**Elastic constant C33, mean nearest-neighbour distance and Poisson's ratio for a set of crystals of space group I-4m2**

Below are 11 crystals of space group I-4m2 with their elastic constant C33, mean nearest-neighbour distance and Poisson's ratio, as calculated using MACE with MACE-MPA-0. The column for mean atomic mass follows from each formula and is not an output of the calculations.

```json
[
  {"crystal": "VMnN", "C33 (GPa)": 84, "mean nearest-neighbour distance (Å)": 1.9455, "Poisson's ratio": 0.185, "mean atomic mass (u)": 39.96},
  {"crystal": "LuScAs2O8", "C33 (GPa)": 348, "mean nearest-neighbour distance (Å)": 1.8040, "Poisson's ratio": 0.302, "mean atomic mass (u)": 41.48},
  {"crystal": "TaAlO4", "C33 (GPa)": 190, "mean nearest-neighbour distance (Å)": 1.9519, "Poisson's ratio": 0.319, "mean atomic mass (u)": 45.32},
  {"crystal": "NbAl2Ni", "C33 (GPa)": 191, "mean nearest-neighbour distance (Å)": 2.6730, "Poisson's ratio": 0.391, "mean atomic mass (u)": 51.39},
  {"crystal": "HfGeO4", "C33 (GPa)": 254, "mean nearest-neighbour distance (Å)": 1.9492, "Poisson's ratio": 0.334, "mean atomic mass (u)": 52.52},
  {"crystal": "HfNbO4", "C33 (GPa)": 156, "mean nearest-neighbour distance (Å)": 2.0689, "Poisson's ratio": 0.365, "mean atomic mass (u)": 55.90},
  {"crystal": "GdYSi4", "C33 (GPa)": 153, "mean nearest-neighbour distance (Å)": 2.5814, "Poisson's ratio": 0.321, "mean atomic mass (u)": 59.75},
  {"crystal": "Zn4HgS5", "C33 (GPa)": 90, "mean nearest-neighbour distance (Å)": 2.3850, "Poisson's ratio": 0.320, "mean atomic mass (u)": 62.24},
  {"crystal": "MgScSe2I", "C33 (GPa)": 79, "mean nearest-neighbour distance (Å)": 2.6925, "Poisson's ratio": 0.346, "mean atomic mass (u)": 70.82},
  {"crystal": "TaAl2Cu", "C33 (GPa)": 235, "mean nearest-neighbour distance (Å)": 2.6699, "Poisson's ratio": 0.363, "mean atomic mass (u)": 74.61},
  {"crystal": "Mg3Hg2Se5", "C33 (GPa)": 51, "mean nearest-neighbour distance (Å)": 2.6342, "Poisson's ratio": 0.333, "mean atomic mass (u)": 86.90}
]
```

Of all entries, NbAl2Ni has the highest Poisson's ratio at 0.391, while VMnN has the lowest at 0.185. By and large, mean nearest-neighbour distance increases along with Poisson's ratio across these crystals. Against the tendency, HfGeO4 shows a higher Poisson's ratio than Zn4HgS5 (0.334 vs. 0.320), while its mean nearest-neighbour distance is smaller (1.9492 Å vs. 2.3850 Å). Similar Poisson's ratio does not guarantee similar mean nearest-neighbour distance: HfGeO4 (0.334, 1.9492 Å) and Mg3Hg2Se5 (0.333, 2.6342 Å) are a case in point.